**Point defects in crystals that contain nitrogen: change in volume per atom and distance to the site's neighbours**

For 10 point defects in crystals that contain nitrogen I ran WC calculations in Quantum ESPRESSO. The table shows the resulting change in volume per atom and distance to the site's neighbours.

```
crystal	crystal structure	defect	change in volume (%)	mean distance to neighbours (Å)
MgCN2	P6_3/mmc	25% B	0.14	1.333
WN	WC type	12.5% B	0.92	2.200
Hf4CN3	Cmmm	25% Zr	0.95	2.294
HfNb5N6	P-6m2	16.7% C	1.03	2.193
Mg6SbPN2	P4/mmm	25% O	1.08	2.167
TiN	rock salt	12.5% Nb	1.78	2.153
ZrHf3N4	Pmmm	25% C	2.01	2.266
WMoN2	P3m1	12.5% S	4.96	2.493
HfN	rock salt	25% Sn	5.91	2.297
VN	NiAs type	25% S	11.86	2.332
```

I get the largest change in volume per atom for VN with 25% S, 11.86 %, and the smallest change in volume per atom for MgCN2 with 25% B, 0.14 %. I see a tendency for a larger change in volume per atom to come with a larger distance to the site's neighbours, with a few entries that don't follow it. One case that doesn't fit is TiN with 12.5% Nb compared with WN with 12.5% B. The change in volume per atom of TiN with 12.5% Nb is 1.78 % and that of WN with 12.5% B is 0.92 %, but the distance to the site's neighbours of TiN with 12.5% Nb (2.153 Å) is smaller than the 2.200 Å of WN with 12.5% B.